**Results for crystals that contain caesium: mean nearest-neighbour distance and density of states near the Fermi level**

The table below lists mean nearest-neighbour distance and density of states near the Fermi level for 9 crystals that contain caesium. All values were calculated at the r2SCAN level with VASP.

```
crystal            structure  mean nearest-neighbour distance (Å)  DOS within 0.2 eV of the Fermi level (states/eV per atom)
CsTlCl3     cubic perovskite                                 2.98                                                        0.2
CsN3                  I4/mcm                                 1.73                                                        1.0
CsLaPb2O6             P4/mmm                                 2.31                                                        0.2
CsKAgAuCl6             F-43m                                 2.75                                                        0.2
Cs2AgBiI6             P4/mmm                                 3.23                                                        0.1
CsCu4S3               P4/mmm                                 2.47                                                        0.5
Cs2InAuI6             P4/mmm                                 3.16                                                        0.1
CsHfF3      cubic perovskite                                 2.38                                                        0.9
Cs2MoBr6               Fm-3m                                 2.84                                                        0.7
```

The density of states near the Fermi level and the mean nearest-neighbour distance broadly move in opposite directions: a higher density of states near the Fermi level usually comes with a smaller mean nearest-neighbour distance. Cs2MoBr6 and CsLaPb2O6 do not follow this tendency. Cs2MoBr6 has the higher density of states near the Fermi level (0.7 states/eV per atom against 0.2 states/eV per atom), but its mean nearest-neighbour distance (2.84 Å) is larger than that of CsLaPb2O6 (2.31 Å).

Calculations of this type do not show that all of these crystals can be made. Some have not been made and exist only on paper.